Calculated mean nearest-neighbour distance and surface energy of films that contain silicon

For 10 films that contain silicon, the mean nearest-neighbour distance and surface energy given below were calculated with Tersoff using LAMMPS.

```
crystal	crystal structure	film	mean nearest-neighbour distance (Å)	surface energy (J/m²)
SiC(11-20)	P3m1	4.6 Å	1.7072	2.344
Si2C3(001)	C2/m	8.4 Å	1.6724	2.183
SiO2(100)	P4_12_12	10.1 Å	1.6270	1.980
SiC2(11-20)	P-3m1	4.4 Å	1.5849	1.698
Si2C(100)	Imm2	8.0 Å	1.9320	1.628
Si3C(100)	Fmm2	10.2 Å	1.9016	1.555
Si5C3(11-20)	P3m1	7.9 Å	1.8648	1.480
Si5C(100)	Imm2	7.1 Å	2.0005	1.249
Si7C(11-20)	P3m1	9.1 Å	2.1569	0.766
Si4C(11-20)	R3m	7.0 Å	2.0907	0.740
```

The mean nearest-neighbour distance broadly runs against the surface energy: crystals whose surface energy is higher mostly have a smaller mean nearest-neighbour distance. The tendency does not hold for SiC(11-20) and SiC2(11-20): the surface energy of SiC(11-20) is higher (2.344 J/m² against 1.698 J/m²), while its mean nearest-neighbour distance is larger (1.7072 Å against 1.5849 Å). The tendency likewise fails for Si2C(100) and Si5C3(11-20), since Si2C(100) combines the higher surface energy, 1.628 J/m² against 1.480 J/m², with a larger mean nearest-neighbour distance, 1.9320 Å against 1.8648 Å.